**Calculated band gap and effective electron mass of crystals of three elements**

Below are 6 crystals of three elements. Their band gap and effective electron mass come from rev-vdW-DF2 calculations run in Quantum ESPRESSO 7.5. The column for mean atomic mass is taken from the formula alone.

| crystal | structure | mean atomic mass (u) | band gap (eV) | electron mass (mₑ) |
|---|---|---|---|---|
| ZrNCl | R-3m | 47 | 1.740 | 0.9 |
| WMoO6 | Pmn2_1 | 47 | 1.241 | 0.8 |
| In2IBr | Amm2 | 109 | 1.171 | 0.2 |
| SbI3Cl8 | P-1 | 66 | 0.767 | 1.9 |
| HfSn4Se10 | P-3m1 | 96 | 0.359 | 0.4 |
| Bi4Te3S3 | R3m | 131 | 0.308 | 0.2 |

No crystal here has a band gap above that of ZrNCl, which is 1.740 eV, and none has one below that of Bi4Te3S3, which is 0.308 eV. The mean atomic mass and the band gap tend to run against each other. A higher mean atomic mass usually comes with a smaller band gap. In2IBr and SbI3Cl8 go the other way. Although the mean atomic mass of In2IBr is higher (109 u versus 66 u), its band gap of 1.171 eV is larger than the 0.767 eV found for SbI3Cl8.